Here we collect calculated formation energy, static permittivity and electronic permittivity for 6 crystals that contain oxygen. The calculations used PBEsol and were run in Quantum ESPRESSO.

<table>
<tr><th>crystal</th><th>formation energy (eV/atom)</th><th>static relative permittivity</th><th>electronic relative permittivity</th></tr>
<tr><td>Ba2ScNbO6 (Fm-3m)</td><td>-3.237</td><td>50</td><td>5.3</td></tr>
<tr><td>HfTiO4 (P4/nbm)</td><td>-3.377</td><td>32</td><td>6.0</td></tr>
<tr><td>LaYO3 (P3m1)</td><td>-3.534</td><td>22</td><td>4.7</td></tr>
<tr><td>Al3NO3 (R-3m)</td><td>-2.597</td><td>10</td><td>3.6</td></tr>
<tr><td>In2Si2O7 (C2/m)</td><td>-2.346</td><td>10</td><td>3.5</td></tr>
<tr><td>Ge2N2O (Cmc2_1)</td><td>-0.653</td><td>8</td><td>4.1</td></tr>
</table>

Crystals with a higher static permittivity mostly have a lower formation energy, though this is a tendency and not a strict rule. Compare Ba2ScNbO6 with LaYO3. Although Ba2ScNbO6 has the higher static permittivity (50 versus 22), its formation energy of -3.237 eV/atom is higher than the -3.534 eV/atom of LaYO3.